Crystals that contain sulfur: volume per atom, bulk modulus and Young's modulus

Using UPET with PET-OMAD-S, we calculated the volume per atom, bulk modulus and Young's modulus of 10 crystals that contain sulfur. The table summarises these values.

| crystal | structure | volume per atom (Å³) | bulk modulus (GPa) | Young's modulus (GPa) |
|---|---|---|---|---|
| OsAsS | P2_1/c | 16.194 | 168.46 | 273 |
| BeAg2SiS4 | P1 | 18.621 | 71.51 | 62 |
| Ge2SeS | R-3m | 20.233 | 65.82 | 89 |
| Lu4Se3S | Pm-3m | 20.996 | 85.84 | 47 |
| MgZn2CdS4 | R3m | 21.378 | 65.22 | 62 |
| CuAgHgSnS4 | I-4 | 22.283 | 64.65 | 44 |
| MgHgS2 | Cm | 23.852 | 56.72 | 41 |
| Al3GaTe2S4 | Cm | 24.965 | 28.75 | 50 |
| Mg4Te3S | Cm | 30.247 | 37.93 | 32 |
| Hg3Te2S | I-4m2 | 31.340 | 44.81 | 34 |

The volume per atom ranges from 16.194 Å³ for OsAsS up to 31.340 Å³ for Hg3Te2S. There is a general tendency for the bulk modulus to be lower in crystals whose volume per atom is larger. Not every pair follows this. Although Hg3Te2S has a larger volume per atom than Al3GaTe2S4 (31.340 Å³ against 24.965 Å³), its bulk modulus is higher (44.81 GPa against 28.75 GPa).